The formation energy and mean nearest-neighbour distance of 9 crystals that contain indium are given in the table below. None of these values is measured: each was calculated with LDA in CP2K.

| crystal | structure | formation energy (eV/atom) | mean nearest-neighbour distance (Å) |
|---|---|---|---|
| In2B2AsN3 | P-6m2 | 0.4787 | 1.85 |
| GaInPI | P4mm | −0.0539 | 2.76 |
| In5As4P | I-4m2 | −0.2070 | 2.59 |
| Ga3InAs2P2 | P3m1 | −0.2893 | 2.40 |
| Ga3InP4 | P-43m | −0.3552 | 2.37 |
| GaIn3Te2Se2 | P3m1 | −0.3678 | 2.66 |
| In2TeSe | P-6m2 | −0.3872 | 2.72 |
| In4SeS3 | Pm-3m | −0.5317 | 2.80 |
| Sc2GaInO6 | Cm | −2.8574 | 1.95 |

The formation energy is highest for In2B2AsN3, at 0.4787 eV/atom, and lowest for Sc2GaInO6, at −2.8574 eV/atom. The formation energy and the mean nearest-neighbour distance do not appear to be related in any obvious way here.